Listed here are 15 crystals that contain bismuth together with their elastic constant C33 and elastic constant C13, each obtained from a MACE-MPA-0 calculation in MACE.

| crystal | structure | C33 (GPa) | C13 (GPa) |
|---|---|---|---|
| CsLaBi | I4/mmm | 30.8 | 10 |
| GaBiO4 | P3_121 | 51.8 | 11 |
| Zr2GaBiTe2 | P-4m2 | 144.6 | 50 |
| In3Pd8Bi | P-6m2 | 194.6 | 64 |
| NiPbBi2O6 | R3 | 105.5 | 57 |
| Ca2CuBiO4 | P4/mmm | 103.7 | 15 |
| LaRuBi2O6 | R3 | 108.8 | 69 |
| TiAlRuBiO6 | R3 | 194.2 | 133 |
| ScBi3O6 | P-3m1 | 121.4 | 60 |
| Sr2AlBiO6 | P4/mmm | 252.6 | 69 |
| AlRuBi2O6 | R-3 | 157.9 | 59 |
| ScAlBi2O6 | P-6m2 | 205.4 | 107 |
| LuBi2ClO4 | P4/mmm | 76.1 | 31 |
| AlAu2BiO4 | P-3m1 | 317.5 | 92 |
| CeCu2BiSe2O2 | P4mm | 80.5 | 44 |

- The elastic constant C33 ranges from 30.8 GPa for CsLaBi to 317.5 GPa for AlAu2BiO4.
- Sorting the table by elastic constant C33 shows the elastic constant C13 changing in the same direction in most cases, if not in all.
- Among the crystals that break the pattern are Sr2AlBiO6 and TiAlRuBiO6, where a higher elastic constant C33 for Sr2AlBiO6 (252.6 GPa against 194.2 GPa) goes with a lower elastic constant C13 (69 GPa against 133 GPa).
- The 5 crystals that contain aluminium have a mean elastic constant C33 of 225.5 GPa, while the remaining ones average 101.8 GPa.
- A near match in elastic constant C33 (194.6 GPa for In3Pd8Bi, 194.2 GPa for TiAlRuBiO6) does not carry over to the elastic constant C13, which is 64 GPa for In3Pd8Bi and 133 GPa for TiAlRuBiO6.

These results say nothing about whether each crystal can be made, and some of the structures exist only on paper.